# Results for crystals of three elements: maximum atomic spin moment and band gap

This table holds calculated maximum atomic spin moment and band gap for 7 crystals of three elements. The calculations used HSE06 and were run in VASP 6.6.1. I took the structures from an earlier relaxation with r2SCAN. Mean atomic masses are taken from the formulas and are not calculated results.

```
crystal            mean atomic mass (u)  max. spin moment of an atom (μB)  band gap (eV)
MnCO3 (R-3c)                      22.99                              4.61            5.3
CaMnO2 (Pmmm)                     31.75                              4.58            2.8
Na4FeO3 (Cc)                      24.48                              3.57            1.9
LaCrSe3 (R-3c)                    85.56                              3.16            0.7
NbCo2Pt (Heusler)                101.46                              2.00            0.0
TiVO4 (I-4m2)                     27.13                              1.10            0.0
Na2CuF4 (P2_1/c)                  26.50                              0.81            5.0
```

Crystals with a higher mean atomic mass mostly have a smaller band gap. LaCrSe3 does not follow this: its mean atomic mass is higher than that of TiVO4 (85.56 u against 27.13 u), yet its band gap is larger (0.7 eV against 0.0 eV).